### Crystals that contain silicon and their density of states near the Fermi level, basal-plane Drude plasma energy and basal-plane product of resistivity and mean free path

For 12 crystals that contain silicon we ran r2SCAN calculations in the unnamed code. The table shows the resulting density of states near the Fermi level, basal-plane Drude plasma energy and basal-plane product of resistivity and mean free path. The geometries come from an earlier relaxation with PBEsol. The mean atomic mass column is not computed by the method. It is fixed by the formula of each crystal.

```
crystal,DOS within 0.2 eV of the Fermi level (states/eV per atom),basal-plane Drude plasma energy (eV),basal-plane product of resistivity and mean free path (×10⁻¹⁶ Ω m²),mean atomic mass (u)
NbSiC2 (P-4m2),0.648,5.04,8.641,36
MoSiC2 (P-4m2),0.661,5.69,7.469,37
CoNiSi2 (P4/mmm),0.471,5.50,8.629,43
CoRuSi2 (P4/mmm),0.423,4.87,10.107,54
TaSiB2 (R-3m),0.464,6.57,7.980,58
TaSiC2 (P-4m2),0.497,5.08,9.373,58
TaSiC2 (R-3m),0.242,5.64,11.723,58
TiPdSi (P4/nmm),0.666,5.88,7.572,61
CdCuSi (P6_3/mmc),0.363,7.70,9.233,68
PdSiGe (P4/nmm),0.455,7.84,8.031,69
LaSiGe (P6_3/mmc),0.683,6.67,7.878,80
TaSiGe2 (R-3m),0.382,5.87,12.748,89
```

If you compare pairs of crystals, the one with the higher mean atomic mass mostly also has the higher basal-plane Drude plasma energy. The tendency does not hold for TaSiC2 (P-4m2) and MoSiC2. The mean atomic mass of TaSiC2 (P-4m2) is 58 u and that of MoSiC2 is 37 u, but the basal-plane Drude plasma energy of TaSiC2 (P-4m2) (5.08 eV) is lower than that of MoSiC2 (5.69 eV). Likewise, TaSiGe2 and CdCuSi do not follow the pattern. Although the mean atomic mass of TaSiGe2 (89 u) is higher than that of CdCuSi (68 u), the basal-plane Drude plasma energy of TaSiGe2 (5.87 eV) is lower than that of CdCuSi (7.70 eV).